The table below lists the effective hole mass, effective electron mass and band gap of 8 crystals that contain oxygen, all calculated with LDA in CP2K. Prior to the calculations reported here, each structure was relaxed with PBEsol.

| crystal | structure | hole mass (mₑ) | electron mass (mₑ) | band gap (eV) |
|---|---|---|---|---|
| Si3CO8 | R3m | 1.405 | 0.70 | 5.2 |
| CaCO3 | R-3c | 2.314 | 1.78 | 5.0 |
| MgCdSn2O6 | R3 | 2.083 | 0.21 | 1.6 |
| Sc2SeSO | P6_3mc | 0.417 | 0.44 | 0.3 |
| MgZnCdO3 | Cm | 0.464 | 0.16 | 0.7 |
| ZnCdSn2O6 | R3 | 2.448 | 0.16 | 1.1 |
| GaPO4 | C222_1 | 3.422 | 0.55 | 4.4 |
| YAlO3 | Imma | 0.989 | 0.77 | 4.3 |

The band gap spans from 0.3 eV for Sc2SeSO up to 5.2 eV for Si3CO8. In most cases, a crystal with a larger band gap also has a larger effective electron mass. Compared with Sc2SeSO, ZnCdSn2O6 has the larger band gap (1.1 eV against 0.3 eV). Even so, its effective electron mass is smaller: 0.16 mₑ against 0.44 mₑ. Averaged over the 3 crystals that contain cadmium, the band gap is 1.1 eV. For the remaining crystals the mean is 3.8 eV.